## Calculated maximum zone-centre phonon frequency without LO shift and volume per atom for crystals that contain zirconium

The table lists maximum zone-centre phonon frequency without LO shift and volume per atom for 10 crystals that contain zirconium, calculated with MACE-MPA-0+D3(BJ) in MACE.

```
crystal,"max. phonon at Γ, no LO shift (cm⁻¹)",volume per atom (Å³)
ZrHfCl8 (P2),388.20,28.09
ZrHfSeS3 (P3m1),323.24,22.41
Sr2ZrPbO6 (P4/mmm),746.35,14.95
ZrSnO3 (P4mm),588.15,14.91
ZrHfSO3 (Pmm2),594.26,14.55
CaZrHfPbO6 (I-4),787.20,13.63
CaZrO3 (I4/mcm),809.82,13.43
ZrHfO4 (P2_1/c),752.39,12.86
Mg2ZrSnO6 (I4/m),885.26,12.38
Zr2TiSiO8 (I-4),793.55,10.56
```

Crystals with a larger volume per atom mostly have a lower maximum zone-centre phonon frequency without LO shift. Compared with ZrHfSeS3, ZrHfCl8 has the larger volume per atom (28.09 Å³ against 22.41 Å³), yet its maximum zone-centre phonon frequency without LO shift of 388.20 cm⁻¹ is higher than the 323.24 cm⁻¹ of ZrHfSeS3. ZrHfCl8 has the largest volume per atom (28.09 Å³), Zr2TiSiO8 the smallest volume per atom (10.56 Å³).

Calculations of this kind cannot tell whether each crystal can be made, and some of them exist only on paper.